## Crystals of space group R-3 and their band gap and lattice parameter a

This table collects calculated band gap and lattice parameter a for 8 crystals of space group R-3, obtained with revPBE as implemented in SIESTA 5.4.2.

| crystal | band gap (eV) | a (Å) |
|---|---|---|
| CdSnF6 | 3.6 | 5.491 |
| LiTaO3 | 4.5 | 5.289 |
| CaLu2CrO6 | 0.0 | 5.737 |
| CaLa2SnO6 | 3.6 | 6.070 |
| LiBiO3 | 0.8 | 5.650 |
| CaSnF6 | 4.9 | 5.668 |
| CuSnF6 | 0.0 | 5.320 |
| La2HgSnO6 | 1.6 | 6.133 |

Sorting the entries by lattice parameter a gives no recognizable pattern in the band gap. For lattice parameter a, the extremes are La2HgSnO6 with 6.133 Å and LiTaO3 with 5.289 Å. A close match in lattice parameter a does not mean a close match in band gap: LiBiO3 and CaSnF6 have 5.650 Å and 5.668 Å, but 0.8 eV and 4.9 eV. A mean lattice parameter a of 5.776 Å holds for the 5 crystals that contain oxygen, against 5.493 Å for all others.